# Computed surface energy, work function and band gap for a set of films that contain sodium

Calculations with PBE in VASP 6.6.1 provided the surface energy, work function and band gap of 12 films that contain sodium, which are presented in the following table.

| crystal | crystal structure | film | surface energy (J/m²) | work function (eV) | band gap (eV) |
|---|---|---|---|---|---|
| CsNaAu2(110) | P4/mmm | 11.1 Å | 0.1 | 2.98 | 0.0 |
| NaHg(001) | Cmcm | 5.4 Å | 0.2 | 2.79 | 0.0 |
| NaIn2(10-11) | P6/mmm | 8.3 Å | 0.3 | 3.25 | 0.0 |
| Na2CdSi(110) | F-43m | 9.9 Å | 0.3 | 2.70 | 0.0 |
| Na2Au(101) | I4/mcm | 11.2 Å | 0.3 | 2.81 | 0.0 |
| Na6BiSb(11-20) | P-6m2 | 8.1 Å | 0.4 | 3.54 | 0.0 |
| NaHg2(10-10) | P6/mmm | 17.9 Å | 0.4 | 3.82 | 0.0 |
| Na2MgPb(10-10) | P6_3/mmc | 8.9 Å | 0.5 | 3.08 | 0.0 |
| NaCdAu2Ge2(100) | Imm2 | 8.6 Å | 0.6 | 3.94 | 0.0 |
| NaScPd2(110) | P4/mmm | 9.1 Å | 0.8 | 3.30 | 0.0 |
| NaCoO2(11-20) | P6_3/mmc | 4.4 Å | 1.4 | 3.35 | 0.0 |
| NaInO2(10-10) | R-3m | 3.8 Å | 1.8 | 5.08 | 0.0 |

On the whole, a higher surface energy is accompanied by a larger work function. Na2CdSi(110) and CsNaAu2(110) go against this tendency. Na2CdSi(110) has the higher surface energy of the two (0.3 J/m² against 0.1 J/m²). Yet its work function is smaller: 2.70 eV against 2.98 eV. Of all entries, NaInO2(10-10) has the highest surface energy and CsNaAu2(110) the lowest surface energy, at 1.8 J/m² and 0.1 J/m² respectively.